# Crystals that contain nickel, net spin moment per atom, formation energy and maximum zone-centre phonon frequency without LO shift

This table lists the net spin moment per atom, formation energy and maximum zone-centre phonon frequency without LO shift of 11 crystals that contain nickel, which I calculated with HSE06 in the unnamed code.

| crystal | structure | net moment per atom (μB) | formation energy (eV/atom) | max. phonon at Γ, no LO shift (cm⁻¹) |
|---|---|---|---|---|
| NiCuO2 | R-3m | 0.25 | -0.8585 | 670.1 |
| NiAuO2 | R-3m | 0.26 | -0.6786 | 609.3 |
| NiAgO2 | R-3m | 0.25 | -0.6701 | 595.0 |
| CoNiS2 | R-3m | 0.25 | -0.4349 | 462.2 |
| Al4CoNi3 | P4/mmm | 0.22 | -0.7048 | 374.2 |
| Al2CoNi | Heusler | 0.36 | -0.6967 | 339.8 |
| MnCo5Ni2 | I4/mmm | 1.86 | -0.2281 | 314.8 |
| FeNi3 | Cu3Au type | 1.52 | -0.2525 | 301.8 |
| MnNi4Ge3 | Im-3m | 0.58 | -0.2304 | 263.8 |
| CoNi | CsCl type | 1.39 | -0.0462 | 237.4 |
| Fe2NiSn | F-43m | 1.50 | -0.0869 | 230.0 |

I see a tendency for crystals with a larger net spin moment per atom to have a higher formation energy too, with some exceptions. Compare Al2CoNi with CoNiS2. With 0.36 μB against 0.25 μB, Al2CoNi has a larger net spin moment per atom, yet its formation energy of -0.6967 eV/atom is lower than the -0.4349 eV/atom of CoNiS2.